A table of formation energy, volume per atom and density for crystals of space group I4/mmm that contain nitrogen

Below are 8 crystals of space group I4/mmm that contain nitrogen with their formation energy, volume per atom and density, calculated with SevenNet-0 using SevenNet.

```
crystal,formation energy (eV/atom),volume per atom (Å³),density (g/cm³)
Sc3Al2N5,-1.557,10.40,4.1
Sc4AlN5,-1.758,10.92,4.2
ZrTi2N3,-1.721,10.66,5.9
Zr2TiN3,-1.704,11.50,6.6
Ti2Ta2P3N,-0.993,14.48,8.1
HfNb2N3,-1.295,11.46,9.8
Hf2Mo3N5,-0.848,10.90,10.9
ZrW2N3,-0.461,10.94,12.7
```

Ordering the crystals by rising density puts them roughly in order of rising formation energy too. ZrTi2N3 and Sc3Al2N5 are an exception. ZrTi2N3 has a higher density than Sc3Al2N5 (5.9 g/cm³ and 4.1 g/cm³), but a lower formation energy (-1.721 eV/atom and -1.557 eV/atom). The range of density runs from 4.1 g/cm³ for Sc3Al2N5 up to 12.7 g/cm³ for ZrW2N3.